## Crystals of space group P4/mmm: maximum atomic spin moments

For 6 crystals of space group P4/mmm I calculated maximum atomic spin moments with PBEsol. The runs were done in Quantum ESPRESSO, and the results are in the table. Mean atomic mass comes from the formula alone, not from the calculations.

```json
[
  {"crystal": "MnCoPd6", "mean atomic mass (u)": 94.0, "max. spin moment of an atom (μB)": 3.82},
  {"crystal": "Mn2ZnNi3", "mean atomic mass (u)": 58.6, "max. spin moment of an atom (μB)": 3.35},
  {"crystal": "Ca2TiMnO6", "mean atomic mass (u)": 27.9, "max. spin moment of an atom (μB)": 2.28},
  {"crystal": "CrW2O9", "mean atomic mass (u)": 47.0, "max. spin moment of an atom (μB)": 0.13},
  {"crystal": "Hf5CrN6", "mean atomic mass (u)": 85.7, "max. spin moment of an atom (μB)": 2.30},
  {"crystal": "MnFeCo5Ni", "mean atomic mass (u)": 58.0, "max. spin moment of an atom (μB)": 2.63}
]
```

There is a positive tendency between maximum atomic spin moment and mean atomic mass. Where the maximum atomic spin moment is larger, the mean atomic mass is mostly higher too. Compare Mn2ZnNi3 with Hf5CrN6: maximum atomic spin moment 3.35 μB against 2.30 μB, so Mn2ZnNi3 has the larger maximum atomic spin moment. Its mean atomic mass, 58.6 u, is still lower than the 85.7 u of Hf5CrN6. Maximum atomic spin moment ranges from 0.13 μB for CrW2O9 to 3.82 μB for MnCoPd6. The maximum atomic spin moment of Ca2TiMnO6 (2.28 μB) is close to that of Hf5CrN6 (2.30 μB). Their mean atomic mass values, 27.9 u and 85.7 u, are not.